Here we have 12 crystals that contain zinc. For each one the table gives the volume per atom, band gap, shear modulus and longitudinal speed of sound. These are calculated values, from HISS runs in the unnamed plane-wave code.

| crystal | structure | volume per atom (Å³) | band gap (eV) | shear modulus (GPa) | longitudinal speed of sound (km/s) |
|---|---|---|---|---|---|
| TiZn2GeO6 | R3 | 9.65 | 5.240 | 114.5 | 8.1 |
| Zn2SiSnO6 | R3 | 9.60 | 5.465 | 121.4 | 8.0 |
| HfZn2SiO6 | R3 | 9.83 | 6.560 | 119.3 | 7.4 |
| Mg3ZnSi2 | Pn-3m | 20.11 | 0.000 | 46.7 | 6.8 |
| MgZnS2 | P3m1 | 21.04 | 4.227 | 27.1 | 5.9 |
| ZnS | wurtzite | 19.60 | 4.000 | 37.3 | 5.6 |
| Zn2SeO | P-4m2 | 16.33 | 2.051 | 37.7 | 5.1 |
| Zn2Si | antifluorite | 16.91 | 0.000 | 39.2 | 5.1 |
| Zn3In3AsP2Te3 | Cm | 27.22 | 1.592 | 31.2 | 4.4 |
| Zn3In3As2PTe3 | Cm | 27.72 | 1.475 | 30.4 | 4.3 |
| Zn2AlAuTe4 | I-42m | 29.05 | 2.095 | 25.3 | 3.8 |
| ZnCd3Te4 | P3m1 | 33.20 | 1.951 | 17.3 | 3.4 |

The volume per atom and the longitudinal speed of sound tend to move in opposite directions in this table. A crystal with a larger volume per atom will most often have a lower longitudinal speed of sound. A few may break the pattern. Not every pair follows the trend. For Mg3ZnSi2 the volume per atom is 20.11 Å³ and the longitudinal speed of sound is 6.8 km/s. For Zn2SeO they are 16.33 Å³ and 5.1 km/s. So Mg3ZnSi2 has the larger volume per atom, but its longitudinal speed of sound is higher.

We see the same kind of exception for MgZnS2 and Zn2Si. The volume per atom is larger for MgZnS2 (21.04 Å³) than for Zn2Si (16.91 Å³). The longitudinal speed of sound does not follow. It is higher for MgZnS2 (5.9 km/s) than for Zn2Si (5.1 km/s). In this set, TiZn2GeO6 has the highest longitudinal speed of sound: 8.1 km/s. ZnCd3Te4 lies at the other end, with 3.4 km/s.